### Results on gap between filled and empty levels and outward shift of the neighbours for sulfur vacancies in crystals that contain sulfur

This report covers 14 sulfur vacancies in crystals that contain sulfur. Their gap between filled and empty levels and outward shift of the neighbours were obtained from PBEsol calculations carried out in the unnamed plane-wave code and are given in the following table.

| crystal | crystal structure | defect | gap between filled and empty levels (eV) | mean outward shift of neighbours (Å) |
|---|---|---|---|---|
| Hf3Se2S4 | – | S vacancy (site 2 of 2), sheet, cell of 26 atoms | 0.000 | 0.32 |
| Hf3SnSe2S6 | – | S vacancy (next to 2 Hf and 1 Sn), sheet, cell of 35 atoms | 0.548 | 0.20 |
| CaLa2S4 | I-42d | S vacancy, cell of 27 atoms | 0.021 | 0.00 |
| Zr2SN2 | P6_3/mmc | S vacancy, cell of 39 atoms | 0.027 | -0.01 |
| Pb3SeS2 | Immm | S vacancy, cell of 29 atoms | 0.234 | -0.03 |
| Sn3Pb3Te2SeS3 | Cm | S vacancy (site 2 of 2), cell of 35 atoms | 0.000 | -0.08 |
| Sn3Pb3SeS5 | Cm | S vacancy (site 1 of 5), cell of 35 atoms | 0.000 | -0.10 |
| Cd5Te2SeS2 | R3m | S vacancy (site 2 of 2), cell of 29 atoms | 0.230 | -0.16 |
| CrAgS2 | R3m | S vacancy (6-fold site), −2% biaxial strain in the (0001) plane, cell of 27 atoms | 0.276 | -0.18 |
| Zn2CdHgS4 | Cm | S vacancy (next to 3 Cd and 1 Zn), +1% biaxial strain in the (10-10) plane, cell of 31 atoms | 0.996 | -0.23 |
| ZnS | R3m | S vacancy (site 5 of 5), cell of 29 atoms | 2.046 | -0.26 |
| Cd3SeS2 | P3m1 | S vacancy (site 1 of 2), cell of 53 atoms | 1.016 | -0.31 |
| GaInS2 | Pmn2_1 | S vacancy (next to 1 Ga and 2 In), cell of 31 atoms | 0.679 | -0.34 |
| Cd6SeS5 | P3m1 | S vacancy (site 2 of 5), cell of 35 atoms | 0.925 | -0.41 |

Averaged over the 3 crystals that contain lead, the gap between filled and empty levels is 0.078 eV. For the remaining crystals the mean is 0.615 eV. On the whole, outward shift of the neighbours and gap between filled and empty levels move in opposite directions across the table, although individual crystals depart from this.

The comparison of the S vacancy in Hf3SnSe2S6 with the S vacancy in Sn3Pb3SeS5 runs against this tendency. Although the outward shift of the neighbours of the S vacancy in Hf3SnSe2S6 is larger, at 0.20 Å compared with -0.10 Å, its gap between filled and empty levels of 0.548 eV is larger than the 0.000 eV of the S vacancy in Sn3Pb3SeS5. Likewise, the S vacancy in ZnS has a larger outward shift of the neighbours than the S vacancy in Cd6SeS5 (-0.26 Å and -0.41 Å, respectively), while the gap between filled and empty levels of the S vacancy in ZnS, 2.046 eV, is larger than the value of 0.925 eV found for the S vacancy in Cd6SeS5.